Crystals that contain boron: density and volume per atom

Table entries give the density and volume per atom for 12 crystals that contain boron. These values come from PBE+D3(BJ) calculations carried out in GPAW 26.7.0. The column of mean atomic masses is derived from the formula, not from the calculations.

| crystal | density (g/cm³) | mean atomic mass (u) | volume per atom (Å³) |
|---|---|---|---|
| ScB5N6 (R32) | 2.7 | 15.3 | 9.41 |
| FeB3N4 (P-6m2) | 2.9 | 18.0 | 10.16 |
| B5SbN6 (R32) | 3.5 | 21.7 | 10.32 |
| AlB3N4 (P-6m2) | 2.2 | 14.4 | 10.66 |
| AlB5PN5 (Cm) | 2.1 | 15.2 | 11.81 |
| B2SbP (P-4m2) | 5.1 | 43.6 | 14.32 |
| BP (P6_3/mmc) | 2.3 | 20.9 | 15.30 |
| BP (Fmm2) | 2.2 | 20.9 | 15.80 |
| B4Sb3P (P-43m) | 5.7 | 54.9 | 15.91 |
| B7SbP8 (P-6m2) | 2.9 | 27.8 | 15.96 |
| BSb (zinc blende) | 6.2 | 66.3 | 17.68 |
| BPTe4 (I222) | 5.5 | 92.0 | 27.74 |

- The density ranges from 2.1 g/cm³ for AlB5PN5 to 6.2 g/cm³ for BSb.
- A higher mean atomic mass usually goes together with a higher density in this table.
- BP (Fmm2) and ScB5N6 run against this tendency. BP (Fmm2) has the higher mean atomic mass (20.9 u against 15.3 u), yet its density is lower (2.2 g/cm³ against 2.7 g/cm³).
- Density is the mean atomic mass divided by the volume per atom. The atoms of BP (Fmm2) are heavier than those of ScB5N6. They also take up more room, with 15.80 Å³ against 9.41 Å³. The gain in volume is larger than the gain in mass, so BP (Fmm2) is the less dense of the two.
- A mean density of 4.7 g/cm³ is found for the 5 crystals that contain antimony. The rest of the table gives a mean of 2.8 g/cm³.